For 19 crystals that contain hafnium, we calculated the effective electron mass and volume per atom with PBEsol, using the unnamed code, and the results are collected in the table below.

```
crystal       structure  electron mass (mₑ)  volume per atom (Å³)
HfGe3O8           P-42m                0.26                 9.977
HfGe3O8            Immm                0.26                10.261
Zr4HfO10           Immm                0.79                10.797
HfSn3O8            R-3m                0.22                10.901
Zr2HfSiO8            Pm                0.70                11.439
Zr2HfSi3N8           P1                1.05                11.605
SrSc2HfO6        Pmc2_1                1.32                11.973
HfO2               Pbcn                0.97                12.151
SrSc2HfO6          Imm2                1.32                12.498
BaSc2HfO6        P4/mmm                0.57                12.638
Ba3HfTi2O9         Cmmm                0.63                13.131
LaHfNO2      I2_12_12_1                0.64                13.680
BaHf2PbO6          I4mm                0.42                14.291
ZrHfPb2O6          Amm2                0.34                14.330
SrHfO3         P6_3/mmc                0.57                14.376
Ba4Zr3HfO12      P4/mmm                0.49                14.553
ZrHf3S8              P1                0.62                19.212
Ca4Zr3HfS12          Pm                0.51                20.892
Hf2Pb3S7         I4/mmm                0.27                24.124
```

The volume per atom does not follow the effective electron mass in any evident way across this set. The mean effective electron mass is 1.07 mₑ among the 3 crystals that contain strontium and 0.55 mₑ among the rest.